We calculated the mean nearest-neighbour distance and surface energy of 6 films that contain cobalt with rigid-ion Morse, using LAMMPS. The results are listed below.

<table>
<tr><th>crystal</th><th>crystal structure</th><th>film</th><th>mean nearest-neighbour distance (Å)</th><th>surface energy (J/m²)</th></tr>
<tr><td>MgCo3O4(100)</td><td>C2/m</td><td>14.3 Å</td><td>2.03</td><td>2.51</td></tr>
<tr><td>Li2TiCoO4(010)</td><td>C2/m</td><td>7.4 Å</td><td>1.93</td><td>1.69</td></tr>
<tr><td>MgCoO2(100)</td><td>Pmn2_1</td><td>9.8 Å</td><td>1.95</td><td>1.24</td></tr>
<tr><td>SrCoGe2O6(001)</td><td>C2/c</td><td>7.9 Å</td><td>1.81</td><td>1.13</td></tr>
<tr><td>CoO(001)</td><td>rock salt</td><td>8.4 Å</td><td>2.12</td><td>1.00</td></tr>
<tr><td>TiCoO3(0001)</td><td>R-3</td><td>9.3 Å</td><td>1.93</td><td>0.98</td></tr>
</table>

Knowing the mean nearest-neighbour distance of a crystal in this table tells little about its surface energy. Of all entries, CoO(001) has the largest mean nearest-neighbour distance (2.12 Å) and SrCoGe2O6(001) the smallest mean nearest-neighbour distance (1.81 Å).